**Sheets that contain tellurium: computed electron affinity, ionisation energy and minimum direct gap**

The table lists electron affinity, ionisation energy and minimum direct gap for 14 sheets that contain tellurium, calculated at the HSE06 level with VASP 6.6.1. Before these calculations, all structures had been relaxed with rev-vdW-DF2.

```
crystal,form,electron affinity (eV),ionisation energy (eV),minimum direct gap (eV)
FeTe2C2N2,single layer,2.7,5.0,2.99
WTe2,"parallel, Te over Te",3.4,5.0,1.63
Ge4Te2SeS,2 layers,3.6,4.7,1.05
WMoTe4,3 layers,3.7,5.0,1.39
MoTe2,3 layers,3.8,5.1,1.54
GeSb2Te4,2 layers,4.1,4.8,0.67
GeBi2Te4,2 layers,4.2,5.2,0.99
SnSb2Te4,single layer,4.2,5.0,1.00
ZnBi2Te4,2 layers,4.3,5.0,0.91
PbSb2Te4,2 layers,4.3,5.0,0.64
PbBi2Te4,"parallel, Te over a deeper Te",4.3,5.3,0.96
GeTe,single layer,4.4,5.0,1.08
Sb4Te3Se3,2 layers,4.6,5.1,0.63
Sb2Te2Se,2 layers,4.6,5.1,0.49
```

A larger electron affinity generally goes with a smaller minimum direct gap across these crystals. The tendency does not hold for GeTe and GeSb2Te4. With a larger electron affinity (4.4 eV against 4.1 eV), GeTe still has a larger minimum direct gap (1.08 eV against 0.67 eV). For the 5 crystals that contain antimony, the mean electron affinity comes to 4.4 eV, while the other crystals give 3.8 eV.